Listed here are 15 films that contain aluminium together with their surface energy, density of states near the Fermi level and band gap, which were obtained from LDA calculations in Quantum ESPRESSO.

<table>
<tr><th>crystal</th><th>crystal structure</th><th>film</th><th>surface energy (J/m²)</th><th>DOS within 0.2 eV of the Fermi level (states/eV per atom)</th><th>band gap (eV)</th></tr>
<tr><td>Al2CoRu(001)</td><td>P2_1</td><td>9.3 Å</td><td>2.643</td><td>1.09</td><td>0.0</td></tr>
<tr><td>AlCo2Pb2(10-10)</td><td>P-3m1</td><td>10.4 Å</td><td>1.692</td><td>0.96</td><td>0.0</td></tr>
<tr><td>Ti3AlCu2(010)</td><td>Pmmn</td><td>12.5 Å</td><td>2.362</td><td>0.87</td><td>0.0</td></tr>
<tr><td>Al2W(100)</td><td>Cmmm</td><td>7.3 Å</td><td>2.034</td><td>0.78</td><td>0.0</td></tr>
<tr><td>TiAl3(100)</td><td>I4/mmm</td><td>7.6 Å</td><td>2.071</td><td>0.74</td><td>0.0</td></tr>
<tr><td>TaAl2Ni(100)</td><td>I-4m2</td><td>9.4 Å</td><td>2.111</td><td>0.72</td><td>0.0</td></tr>
<tr><td>AlCoW(0001)</td><td>P3_112</td><td>10.7 Å</td><td>2.081</td><td>0.63</td><td>0.0</td></tr>
<tr><td>Al3Co(111)</td><td>Cu3Au type</td><td>6.5 Å</td><td>1.071</td><td>0.63</td><td>0.0</td></tr>
<tr><td>AlNi2Bi(100)</td><td>Pmn2_1</td><td>5.9 Å</td><td>1.337</td><td>0.62</td><td>0.0</td></tr>
<tr><td>Ta2NbAl9(100)</td><td>C2/m</td><td>12.7 Å</td><td>2.528</td><td>0.58</td><td>0.0</td></tr>
<tr><td>Al2Ru(311)</td><td>antifluorite</td><td>12.2 Å</td><td>2.120</td><td>0.49</td><td>0.0</td></tr>
<tr><td>TiTaAl4(100)</td><td>P2/m</td><td>12.1 Å</td><td>1.994</td><td>0.47</td><td>0.0</td></tr>
<tr><td>Al2Cu(100)</td><td>I4/mcm</td><td>8.9 Å</td><td>1.615</td><td>0.41</td><td>0.0</td></tr>
<tr><td>Al3NiPd(11-20)</td><td>P3m1</td><td>8.1 Å</td><td>1.766</td><td>0.38</td><td>0.0</td></tr>
<tr><td>AlIr(110)</td><td>CsCl type</td><td>10.5 Å</td><td>2.211</td><td>0.35</td><td>0.0</td></tr>
</table>

For these entries, knowing the surface energy does not allow the density of states near the Fermi level to be judged in any clear way.